# Comparison of elastic constant C11, shear modulus and elastic constant C33 across crystals that contain chlorine

The following values of elastic constant C11, shear modulus and elastic constant C33 were computed for 9 crystals that contain chlorine. All calculations were performed with r2SCAN in the unnamed code.

| crystal | C11 (GPa) | shear modulus (GPa) | C33 (GPa) |
|---|---|---|---|
| MgZr2As3Cl (P4/mmm) | 150.3 | 48.8 | 195.1 |
| La2AsClF2 (P4mm) | 132.5 | 34.8 | 109.1 |
| BaSrAsCl (P4/mmm) | 66.1 | 22.8 | 102.7 |
| LaSc2S4Cl (P4/mmm) | 96.4 | 17.6 | 80.1 |
| BaSrBiCl (P4/mmm) | 52.3 | 17.5 | 81.9 |
| Na4MgTe2Cl2 (I4/mmm) | 55.1 | 15.5 | 37.4 |
| Rb3W2Cl9 (P6_3/mmc) | 26.9 | 8.7 | 33.3 |
| Rb3Mo2Cl9 (P6_3/mmc) | 27.9 | 7.6 | 28.8 |
| Rb3Cr2Cl9 (P6_3/mmc) | 28.7 | 7.5 | 28.3 |

The elastic constant C33 ranges from 28.3 GPa for Rb3Cr2Cl9 to 195.1 GPa for MgZr2As3Cl. As a rule, though not without exceptions, the shear modulus is higher for those crystals whose elastic constant C33 is higher. The trend does not hold for BaSrBiCl and LaSc2S4Cl: although BaSrBiCl has the higher elastic constant C33 of the two (81.9 GPa against 80.1 GPa), its shear modulus of 17.5 GPa is lower than the 17.6 GPa of LaSc2S4Cl.

These calculations say nothing about whether each crystal can be made. Some of the crystals considered exist only on paper.